**Comparing maximum zone-centre phonon frequency without LO shift, Poisson's ratio and shear modulus across crystals that contain silicon**

Here we look at 15 crystals that contain silicon. Their maximum zone-centre phonon frequency without LO shift, Poisson's ratio and shear modulus were calculated with MACE-MPA-0, using MACE, and are given in the table. Unlike the other columns, the mean atomic mass is taken from the formula and not from the calculations.

```
crystal	max. phonon at Γ, no LO shift (cm⁻¹)	mean atomic mass (u)	Poisson's ratio	shear modulus (GPa)
TaSiP (P4/nmm)	308.20	80.00	0.25	93.53
Ti2Mo2Si5Ge3 (Amm2)	367.12	53.83	0.19	120.55
Co3PtSi4 (R3)	377.00	60.53	0.35	78.90
NiPdRu2Si2 (P-6m2)	383.91	70.57	0.43	39.34
Si5GeSn2 (Cmm2)	384.88	56.31	0.31	30.25
ZrWSi4 (P2)	390.33	64.57	0.25	117.11
Li2HgSiSe4 (I-42m)	391.29	69.80	0.29	14.94
ZrTi2TaSi4 (Pm)	400.53	60.03	0.25	92.53
Al7Si7Ge2 (P3m1)	414.52	33.17	0.40	12.42
ZrCo6Si6 (P6/mmm)	418.29	47.18	0.28	105.97
TiVCo2Si2 (Pmn2_1)	422.68	45.47	0.30	88.13
MgCo6Si6 (P6/mmm)	440.54	42.03	0.28	91.16
HfTaSiC (R3m)	458.91	99.88	0.33	58.67
SiGe3Sn4N8 (P1)	676.69	52.05	0.27	20.93
ZrNbSi2O8 (I-4m2)	959.93	30.69	0.31	86.40
```

When we compare the shear modulus with the Poisson's ratio, we see that a higher shear modulus usually comes with a lower Poisson's ratio. This does not hold for Co3PtSi4 and Li2HgSiSe4, though: the shear modulus of Co3PtSi4 is higher (78.90 GPa compared with 14.94 GPa), yet its Poisson's ratio is higher than that of Li2HgSiSe4 (0.35 compared with 0.29). Likewise, for ZrNbSi2O8 and SiGe3Sn4N8 the shear modulus is higher for ZrNbSi2O8 (86.40 GPa against 20.93 GPa), but the Poisson's ratio does not go along with it: 0.31 for ZrNbSi2O8 is higher than 0.27 for SiGe3Sn4N8. Looking at the shear modulus, the two ends are Ti2Mo2Si5Ge3 (120.55 GPa) and Al7Si7Ge2 (12.42 GPa).